# Crystals that contain arsenic: density and volume per atom

Here are the density and volume per atom of 15 crystals that contain arsenic, as obtained from HSE06+D3 calculations with VASP. The mean atomic mass follows from the formula alone and was not computed.

| crystal | density (g/cm³) | mean atomic mass (u) | volume per atom (Å³) |
|---|---|---|---|
| AsH2C8SF3 (P-1) | 2.2 | 17 | 13.038 |
| AsPN2F4 (Cm) | 3.0 | 26 | 14.731 |
| AsNF2 (Cmc2_1) | 3.4 | 32 | 15.581 |
| As2H2C9S2Cl2 (P-1) | 2.3 | 23 | 16.821 |
| AsOF (Cc) | 3.5 | 37 | 17.384 |
| As2Se3 (C2/m) | 5.3 | 77 | 24.146 |
| Mg2AsPSe6 (R3) | 4.2 | 63 | 24.785 |
| As2Te2S (R-3m) | 5.8 | 87 | 25.000 |
| MgAsSe3 (R-3) | 4.4 | 67 | 25.279 |
| SbAs3Se6 (Pmc2_1) | 5.3 | 82 | 25.521 |
| Sb3As5Se12 (Pm) | 5.4 | 84 | 25.982 |
| Sb5As3Se12 (Pm) | 5.5 | 89 | 26.729 |
| SbAs3Te4Se2 (Pm) | 6.2 | 101 | 27.173 |
| AsSe2 (C2) | 4.7 | 78 | 27.559 |
| AsCl3 (R-3) | 2.2 | 45 | 34.376 |

There is a tendency for the mean atomic mass to be higher where the volume per atom is larger. AsCl3 has a larger volume per atom than As2Te2S (34.376 Å³ vs. 25.000 Å³), yet the mean atomic mass of AsCl3 is lower: 45 u vs. 87 u. Split the table into the 4 crystals that contain fluorine and the others: the mean volume per atom is 15.184 Å³ for the first group and 25.761 Å³ for the second.